## Shear modulus, elastic constant C44, volume per atom and elastic constant C11 for a set of crystals with the cubic perovskite structure

Listed here are 6 crystals with the cubic perovskite structure with their shear modulus, elastic constant C44, volume per atom and elastic constant C11, each obtained from an LAK calculation in VASP 6.6.1.

```json
[
  {"crystal": "ZrGeO3", "shear modulus (GPa)": 72.4, "C44 (GPa)": 54, "volume per atom (Å³)": 14.3, "C11 (GPa)": 313},
  {"crystal": "SrTiO3", "shear modulus (GPa)": 111.8, "C44 (GPa)": 109, "volume per atom (Å³)": 12.3, "C11 (GPa)": 334},
  {"crystal": "SrZrO3", "shear modulus (GPa)": 95.2, "C44 (GPa)": 79, "volume per atom (Å³)": 14.6, "C11 (GPa)": 330},
  {"crystal": "SrHfO3", "shear modulus (GPa)": 107.3, "C44 (GPa)": 90, "volume per atom (Å³)": 14.1, "C11 (GPa)": 361},
  {"crystal": "SrSnO3", "shear modulus (GPa)": 101.0, "C44 (GPa)": 96, "volume per atom (Å³)": 13.6, "C11 (GPa)": 313},
  {"crystal": "CaSnO3", "shear modulus (GPa)": 92.8, "C44 (GPa)": 81, "volume per atom (Å³)": 13.1, "C11 (GPa)": 322}
]
```

As a rule, a larger volume per atom goes along with a lower elastic constant C44 in this table. Against this trend, SrZrO3 has a larger volume per atom than ZrGeO3 (14.6 Å³ and 14.3 Å³), but its elastic constant C44 of 79 GPa is higher than the 54 GPa of ZrGeO3. Ranked by volume per atom, SrZrO3 stands at the top with 14.6 Å³ and SrTiO3 at the bottom with 12.3 Å³.